**Crystals that contain sulfur: elastic constant C44, mean nearest-neighbour distance, Poisson's ratio and elastic constant C12**

We report calculated elastic constant C44, mean nearest-neighbour distance, Poisson's ratio and elastic constant C12 for 7 crystals that contain sulfur. Calculations used PET-OMat-S+D3(BJ) in UPET 0.3.1.

```
crystal            C44 (GPa)  mean nearest-neighbour distance (Å)  Poisson's ratio  C12 (GPa)
Sc4CdAs4S (R3m)         2.64                                2.571            0.467      54.79
Cd2HgS3 (P3m1)         13.85                                2.543            0.371      46.39
Mg3Zn3Te5S (P3m1)      12.82                                2.606            0.342      38.40
HfSO (P2_13)           59.83                                2.236            0.325     109.57
In2Se2S (P-3m1)        10.42                                2.687            0.299      35.67
Pt3SnS8 (P-3m1)        30.93                                2.410            0.224      53.51
Zr4Se3S5 (P3m1)        14.93                                2.600            0.220      26.16
```

In most cases the mean nearest-neighbour distance is smaller where the elastic constant C12 is higher. Compared with Cd2HgS3, Sc4CdAs4S has a higher elastic constant C12 (54.79 GPa against 46.39 GPa), while its mean nearest-neighbour distance is larger (2.571 Å against 2.543 Å). The elastic constant C12 of HfSO, 109.57 GPa, is the maximum of the set. The minimum, 26.16 GPa, belongs to Zr4Se3S5.